Values of ionisation energy and minimum direct gap for 6 films that contain oxygen are given below. They were calculated with VASP at the TASK level. Relaxation of the structures was done earlier with HSE06, not with the method used here.

| crystal | crystal structure | film | ionisation energy (eV) | minimum direct gap (eV) |
|---|---|---|---|---|
| ZnMoO4(110) | P2/c | 3.6 Å | 7.859 | 4.327 |
| TiO2(101) | I4_1/amd | 14.0 Å | 7.752 | 3.786 |
| SnO2(101) | rutile | 8.0 Å | 7.323 | 1.934 |
| ScTaO4(110) | P2/c | 11.0 Å | 6.634 | 4.506 |
| ZrGeO4(101) | I4_1/a | 8.8 Å | 6.202 | 4.756 |
| MgGeO3(10-11) | R-3 | 16.4 Å | 6.044 | 4.527 |

For ZrGeO4(101) the minimum direct gap is 4.756 eV, the largest value here. For SnO2(101) it is 1.934 eV, the smallest value. In most cases, the crystal with the larger minimum direct gap has the lower ionisation energy. Compare ZnMoO4(110) with SnO2(101). The minimum direct gap is 4.327 eV for ZnMoO4(110) and 1.934 eV for SnO2(101). The ionisation energy is 7.859 eV for ZnMoO4(110) and 7.323 eV for SnO2(101), so ZnMoO4(110) has the higher ionisation energy despite its larger minimum direct gap.